The table below collects the distance to the site's neighbours and change in volume per atom for 14 point defects in crystals that contain germanium. Every value comes from a PBE calculation carried out in CP2K.

| crystal | crystal structure | defect | mean distance to neighbours (Å) | change in volume (%) |
|---|---|---|---|---|
| ZrGeTe | P4/nmm | Se-doped, cell of 24 atoms | 3.25 | -1.193 |
| Si2Ge3Sn | P3m1 | 16.7% Sb | 2.78 | 5.918 |
| WSiGe | Pmmn | 12.5% Zr | 2.73 | 2.301 |
| Ge3Sn | P3m1 | 25% Sb | 2.72 | 0.971 |
| Ge7C | P3m1 | 3.57% Bi | 2.69 | 3.177 |
| Ge7Pb | P3m1 | Al-doped, cell of 32 atoms | 2.50 | -0.162 |
| SiGe3 | P-4m2 | Al-doped, cell of 32 atoms | 2.48 | 0.683 |
| SiGe5 | R3 | Ga-doped, cell of 24 atoms | 2.48 | 0.527 |
| Si3Ge | Cmcm | 16.7% P | 2.39 | -1.284 |
| Si13Ge3 | Cm | 3.85% P | 2.37 | -0.709 |
| Ge | diamond | 1.85% N | 2.19 | -1.534 |
| GeO2 | P4_2/mnm | Bi-doped, cell of 24 atoms | 2.16 | 8.098 |
| SiGeO4 | Cmmm | Ga-doped, +1% biaxial strain in the (001) plane, cell of 24 atoms | 1.96 | 2.180 |
| Ge3C | P2/m | 25% P | 1.84 | 6.130 |

The change in volume per atom is largest for Bi-doped GeO2, with 8.098 %, and smallest for Ge with 1.85% N, with -1.534 %. No clear trend connects the distance to the site's neighbours with the change in volume per atom here. Although the distance to the site's neighbours of Ge with 1.85% N is close to that of Bi-doped GeO2, at 2.19 Å compared with 2.16 Å, the two crystals have clearly different changes in volume per atom, -1.534 % for Ge with 1.85% N and 8.098 % for Bi-doped GeO2.